## Computed values of distance to the site's neighbours and change in volume per atom for point defects in crystals that contain niobium

Calculations with r2SCAN+SOC in the unnamed plane-wave code yield the distance to the site's neighbours and change in volume per atom of 11 point defects in crystals that contain niobium, which the table collects.

```
crystal     crystal structure                      defect  mean distance to neighbours (Å)  change in volume (%)
Nb4N5                    I4/m                       20% P                           2.4066                  11.5
Nb                        bcc                    6.25% Ba                           2.9832                   3.8
NbS                 NiAs type  Te-doped, cell of 36 atoms                           2.8058                   2.8
Nb5Si3               P6_3/mcm                      10% Hf                           2.6910                   1.2
Nb2AlC               P6_3/mmc                    12.5% Cd                           3.0196                   1.2
CaNbPd6                P4/mmm  La-doped, cell of 32 atoms                           2.9351                   1.1
Nb2AlMo2C3           P6_3/mmc                      25% Cd                           3.0807                   1.0
Nb2Al3Cu             P6_3/mmc                    16.7% Pd                           2.5140                   0.6
Nb3In                   Pm-3n  Ti-doped, cell of 32 atoms                           3.0865                  -0.1
Nb4O5                P4_2/nmc  Ti-doped, cell of 36 atoms                           2.0490                  -0.3
ScNbO4                   P2/c                       25% V                           1.9157                  -2.2
```

No crystal here exceeds Ti-doped Nb3In in distance to the site's neighbours, and none falls below ScNbO4 with 25% V. Between change in volume per atom and distance to the site's neighbours, the values in the table reveal no clear connection.